## Ionisation energy, mean nearest-neighbour distance and band gap of films with (110) faces

Below are the ionisation energy, mean nearest-neighbour distance and band gap of 10 films with (110) faces. The values are results of PBE calculations carried out with Quantum ESPRESSO 7.5.

| crystal | crystal structure | film | ionisation energy (eV) | mean nearest-neighbour distance (Å) | band gap (eV) |
|---|---|---|---|---|---|
| ZnBeO2(110) | I-42d | 9.1 Å | 6.310 | 1.700 | 2.7 |
| Ba2CaOsO6(110) | Fm-3m | 6.0 Å | 3.180 | 2.120 | 0.2 |
| InN(110) | zinc blende | 10.7 Å | 5.213 | 2.147 | 0.4 |
| CsKF2(110) | P4/mmm | 5.8 Å | 5.188 | 2.729 | 4.3 |
| TlBi(110) | zinc blende | 5.0 Å | 4.263 | 2.998 | 0.4 |
| CdO(110) | zinc blende | 3.6 Å | 5.734 | 2.104 | 1.1 |
| InAs(110) | zinc blende | 17.5 Å | 4.823 | 2.666 | 0.3 |
| Li3PSe2S2(110) | Fmm2 | 14.4 Å | 5.963 | 2.254 | 2.1 |
| In2AsP(110) | – | 8 Å, As at the surface | 4.944 | 2.575 | 1.1 |
| PbSe(110) | rock salt | 11.0 Å | 4.467 | 2.985 | 0.1 |

ZnBeO2(110) has the highest ionisation energy (6.310 eV) and Ba2CaOsO6(110) the lowest (3.180 eV). There is a tendency for the band gap to be larger in crystals whose ionisation energy is higher.

One exception is InN(110). Its ionisation energy is higher than that of In2AsP(110) (5.213 eV against 4.944 eV), but its band gap, 0.4 eV, is smaller than that of In2AsP(110), 1.1 eV. For InN(110) and CsKF2(110), the ionisation energy is nearly the same (5.213 eV, 5.188 eV), whereas the band gap is 0.4 eV for InN(110) and 4.3 eV for CsKF2(110).